We look at 10 crystals of three elements in this table. The density, effective electron mass and effective hole mass were calculated with PBE+D3, using SIESTA. The mean atomic mass is listed for comparison. It is worked out from the formula alone.

| crystal | density (g/cm³) | mean atomic mass (u) | electron mass (mₑ) | hole mass (mₑ) |
|---|---|---|---|---|
| Ga5AsP4 (I-4) | 4.2 | 55 | 0.09 | 0.17 |
| MgZnTe2 (P-4m2) | 4.6 | 86 | 0.13 | 0.30 |
| Ge2As2O (Cmc2_1) | 4.8 | 62 | 0.27 | 0.33 |
| MgZnSe2 (R3m) | 4.1 | 62 | 0.13 | 0.34 |
| MgZnSe2 (Cm) | 4.1 | 62 | 0.15 | 0.39 |
| HgPbSe2 (P3m1) | 6.9 | 141 | 0.17 | 0.54 |
| Cd5Pb3Te8 (Cm) | 6.5 | 138 | 0.21 | 0.57 |
| Ag2BrF (P4/nmm) | 6.5 | 79 | 0.28 | 0.88 |
| Na3AsS4 (P-42_1c) | 2.6 | 34 | 0.58 | 0.97 |
| Li4PH (I4_1/a) | 1.2 | 10 | 0.33 | 1.18 |

In most cases a higher mean atomic mass goes with a higher density. The tendency does not always hold. For MgZnSe2 (R3m) the mean atomic mass is 62 u, for Ga5AsP4 it is 55 u. The density of MgZnSe2 (R3m) is 4.1 g/cm³, which is lower than the 4.2 g/cm³ of Ga5AsP4. The highest density belongs to HgPbSe2 (6.9 g/cm³). The lowest density belongs to Li4PH (1.2 g/cm³).